## Results for oxygen vacancies in crystals that contain oxygen: maximum shift of a host atom and outward shift of the neighbours

We calculated the maximum shift of a host atom and outward shift of the neighbours of 8 oxygen vacancies in crystals that contain oxygen with SevenNet-l3i5, using SevenNet, and collected the results in this table.

```
crystal    crystal structure                                                                                      defect  max. shift of a host atom (Å)  mean outward shift of neighbours (Å)
SiGeO4                  Cmmm  O vacancy (next to 1 Ge and 2 Si), +2% biaxial strain in the (001) plane, cell of 23 atoms                            0.7                                 -0.17
TaNb3O8                 Cmmm                                                   O vacancy (site 2 of 3), cell of 23 atoms                            0.5                                 -0.35
LuGaO3                  C2/m                                                   O vacancy (site 2 of 3), cell of 29 atoms                            0.4                                 -0.43
MgZn2O3                   Cm                                                   O vacancy (site 2 of 6), cell of 35 atoms                            0.2                                 -0.15
WO3                   P4/nmm                                                   O vacancy (next to 1 W), cell of 31 atoms                            0.2                                  0.15
YNbO4                   P2/c                                                   O vacancy (4-fold site), cell of 23 atoms                            0.2                                 -0.02
ZrO2                  Pca2_1                                                   O vacancy (4-fold site), cell of 23 atoms                            0.1                                  0.00
BaSrNb2O6             P4/mmm                                                   O vacancy (6-fold site), cell of 29 atoms                            0.1                                 -0.05
```

There is a general tendency here: the outward shift of the neighbours is mostly smaller where the maximum shift of a host atom is larger. Not every pair fits. The maximum shift of a host atom of the O vacancy in WO3 is larger than that of the O vacancy in BaSrNb2O6 (0.2 Å against 0.1 Å), and still the outward shift of the neighbours of the O vacancy in WO3 is larger (0.15 Å against -0.05 Å). At 0.15 Å, the outward shift of the neighbours of the O vacancy in WO3 is the largest outward shift of the neighbours here. The smallest outward shift of the neighbours is that of the O vacancy in LuGaO3, at -0.43 Å.